Crystals of space group Cmcm: density, Drude plasma energy and product of resistivity and mean free path

The following table gives density, Drude plasma energy and product of resistivity and mean free path for 11 crystals of space group Cmcm, as calculated by the unnamed code at the r2SCAN level. Mean atomic masses are obtained from the formulas and are independent of the calculations.

| crystal | density (g/cm³) | Drude plasma energy (eV) | mean atomic mass (u) | resistivity × mean free path (×10⁻¹⁶ Ω m²) |
|---|---|---|---|---|
| ScGe | 5.12 | 3.983 | 58.79 | 15.86 |
| Ag2Sn | 9.20 | 6.310 | 111.48 | 14.21 |
| Pt2W | 20.89 | 3.992 | 191.33 | 16.36 |
| NbC | 7.01 | 5.313 | 52.46 | 11.62 |
| CaGe | 3.80 | 2.923 | 56.35 | 31.50 |
| AuSn | 11.84 | 8.863 | 157.84 | 8.15 |
| HfGe | 11.51 | 3.785 | 125.56 | 20.91 |
| TaB | 14.18 | 5.167 | 95.88 | 14.32 |
| AlAg2 | 8.17 | 7.550 | 80.91 | 10.32 |
| Ag2Au | 13.13 | 8.040 | 137.57 | 9.83 |
| CaGa | 3.51 | 4.128 | 54.90 | 17.38 |

Drude plasma energy and product of resistivity and mean free path tend to move in opposite directions across the table. One exception: Drude plasma energy is 4.128 eV for CaGa and 3.983 eV for ScGe, while product of resistivity and mean free path is 17.38 ×10⁻¹⁶ Ω m² for CaGa and 15.86 ×10⁻¹⁶ Ω m² for ScGe, so the product of resistivity and mean free path of CaGa is larger despite its higher Drude plasma energy. The 3 crystals that contain germanium have a mean product of resistivity and mean free path of 22.76 ×10⁻¹⁶ Ω m². For the others, the mean is 12.77 ×10⁻¹⁶ Ω m².